**Crystals of space group Cm: effective hole mass and minimum direct gap**

The table below lists the effective hole mass and minimum direct gap of 6 crystals of space group Cm. All values were calculated with optB88-vdW using SIESTA. The crystal structures were relaxed beforehand with PBE+D3(BJ), a different method from the one used for these values.

```
crystal	hole mass (mₑ)	minimum direct gap (eV)
In3Se2S	0.151	0.44
Hf4Se5S3	0.414	0.43
W4S3O5	0.609	1.33
Sn3Se4S2	0.651	0.69
W3MoSe2S6	0.667	1.45
W3MoTe4Se4	1.177	0.84
```

There is a tendency in the table for the minimum direct gap to be larger where the effective hole mass is larger. The tendency is not without exceptions. Compare Hf4Se5S3 with In3Se2S: the effective hole mass of Hf4Se5S3, 0.414 mₑ, is larger than the 0.151 mₑ of In3Se2S, and yet the minimum direct gap of Hf4Se5S3, 0.43 eV, is smaller than that of In3Se2S, 0.44 eV. Among the crystals, 3 contain tungsten. Their mean effective hole mass is 0.818 mₑ, against 0.405 mₑ for the other crystals.